PBE calculations in the unnamed plane-wave code supplied the Fermi velocity, minimum optical phonon frequency and mean nearest-neighbour distance of the 7 crystals with the antifluorite structure in the following table.

| crystal | mean Fermi velocity (×10⁵ m/s) | min. optical phonon at Γ (cm⁻¹) | mean nearest-neighbour distance (Å) |
|---|---|---|---|
| Co2Si | 2.99 | 235.8 | 2.28 |
| Ni2Si | 4.29 | 238.4 | 2.30 |
| Pd2Si | 5.56 | 181.1 | 2.48 |
| Pt2Si | 5.07 | 154.1 | 2.49 |
| Al2Pd | 10.42 | 231.6 | 2.57 |
| Mg2Pd | 10.06 | 186.0 | 2.74 |
| Hf2Pd | 2.93 | 130.4 | 2.80 |

The largest mean nearest-neighbour distance belongs to Hf2Pd (2.80 Å) and the smallest to Co2Si (2.28 Å). The minimum optical phonon frequency and the mean nearest-neighbour distance broadly run against each other: crystals whose minimum optical phonon frequency is higher mostly have a smaller mean nearest-neighbour distance. An exception is Al2Pd: its minimum optical phonon frequency is higher than that of Pd2Si (231.6 cm⁻¹ against 181.1 cm⁻¹), yet its mean nearest-neighbour distance is larger (2.57 Å against 2.48 Å). Each step down the group gives a higher value of mean nearest-neighbour distance: Ni2Si 2.30 Å, Pd2Si 2.48 Å, Pt2Si 2.49 Å.